# Crystals that contain gallium: minimum direct gaps

The numbers in this table are calculated, not measured: minimum direct gaps for 12 crystals that contain gallium, from AM05 runs in VASP 6.6.1. Before these calculations, all structures had been relaxed with PBE. The column for mean atomic mass is just taken from the formula, no calculation involved.

```
crystal,minimum direct gap (eV),mean atomic mass (u)
CsGaBrF2 (Imm2),3.192,64.1
YGaIn2O6 (R3),2.222,48.4
AlGaIn2O6 (R3),2.140,42.2
Li2GaInO4 (P-6m2),2.088,32.8
LaGaIn2O6 (R3),2.048,53.4
Ga2O3 (C2/m),2.025,37.5
Al3Ga4P7 (R3m),1.716,41.2
Al2GaAs2P (Cm),1.583,50.8
GaInCu2O4 (P-6m2),0.774,47.0
AlGa2B2P5 (R3m),0.739,34.3
GaIn3P4 (Cm),0.483,67.3
Y2GaInN4 (P-42m),0.441,52.3
```

The minimum direct gap runs from 0.441 eV for Y2GaInN4 up to 3.192 eV for CsGaBrF2. Sorting by minimum direct gap leaves the mean atomic mass column without any clear trend.